Results for films with (100) faces that contain carbon: surface energy and ionisation energy

The surface energy and ionisation energy in this table rest on calculations with PBE in VASP 6.6.1 and cover 14 films with (100) faces that contain carbon.

| crystal | crystal structure | film | surface energy (J/m²) | ionisation energy (eV) |
|---|---|---|---|---|
| Si2PbC3(100) | Imm2 | 6.5 Å | 1.965 | 5.05 |
| Si2C(100) | Imm2 | 8.0 Å | 1.563 | 5.18 |
| Al2CO(100) | Ima2 | 7.9 Å | 1.501 | 4.86 |
| Si3Pb2C5(100) | C2 | 3.7 Å | 1.228 | 4.02 |
| Si3C(100) | Fmm2 | 10.2 Å | 1.104 | 4.96 |
| Si2GeC(100) | Pmn2_1 | 6.9 Å | 1.046 | 4.81 |
| SrCo2SeC(100) | I4mm | 7.2 Å | 0.757 | 3.77 |
| Si2Ge2SnC(100) | Imm2 | 3.8 Å | 0.749 | 4.89 |
| Si3Ge2C(100) | I-4m2 | 3.6 Å | 0.748 | 4.29 |
| Si5Ge3C2(100) | I-4m2 | 3.6 Å | 0.680 | 4.45 |
| Na4ZrCO6(100) | C2 | 4.7 Å | 0.521 | 4.14 |
| LiC(100) | Immm | 10.9 Å | 0.475 | 6.00 |
| NaLiC2(100) | Imm2 | 4.1 Å | 0.242 | 4.67 |
| CO2(100) | P4_12_12 | 6.1 Å | -0.675 | 9.39 |

At 9.39 eV, the ionisation energy of CO2(100) is the highest in the table. The lowest ionisation energy belongs to SrCo2SeC(100), with 3.77 eV. Knowing the surface energy of a crystal here says little about its ionisation energy. Averaged over the 3 crystals that contain oxygen, the ionisation energy is 6.13 eV. The remaining crystals average 4.74 eV.